The following table collects calculated values of the Young's modulus and mean nearest-neighbour distance for 7 crystals that contain zirconium. Each value was obtained with MACE-MPA-0, as implemented in MACE.

```json
[
  {"crystal": "ZrTa2NbN4", "structure": "P2/m", "Young's modulus (GPa)": 166, "mean nearest-neighbour distance (Å)": 2.2171},
  {"crystal": "ZrNiSi2", "structure": "Pmc2_1", "Young's modulus (GPa)": 164, "mean nearest-neighbour distance (Å)": 2.4514},
  {"crystal": "ZrO2", "structure": "I4_1/amd", "Young's modulus (GPa)": 82, "mean nearest-neighbour distance (Å)": 2.1067},
  {"crystal": "Zr3MoSi2", "structure": "Fmm2", "Young's modulus (GPa)": 194, "mean nearest-neighbour distance (Å)": 2.6991},
  {"crystal": "ZrHfCoP", "structure": "P-1", "Young's modulus (GPa)": 172, "mean nearest-neighbour distance (Å)": 2.4771},
  {"crystal": "SrZr2PbO6", "structure": "Cm", "Young's modulus (GPa)": 133, "mean nearest-neighbour distance (Å)": 2.1435},
  {"crystal": "ZrAl5C6", "structure": "C2/m", "Young's modulus (GPa)": 136, "mean nearest-neighbour distance (Å)": 2.1147}
]
```

The Young's modulus and the mean nearest-neighbour distance tend to increase together. The tendency does not hold for ZrTa2NbN4 and ZrNiSi2. Of the two, ZrTa2NbN4 has the higher Young's modulus, at 166 GPa compared with 164 GPa. Its mean nearest-neighbour distance, however, is smaller: 2.2171 Å compared with 2.4514 Å. The mean nearest-neighbour distance ranges from 2.1067 Å for ZrO2 to 2.6991 Å for Zr3MoSi2.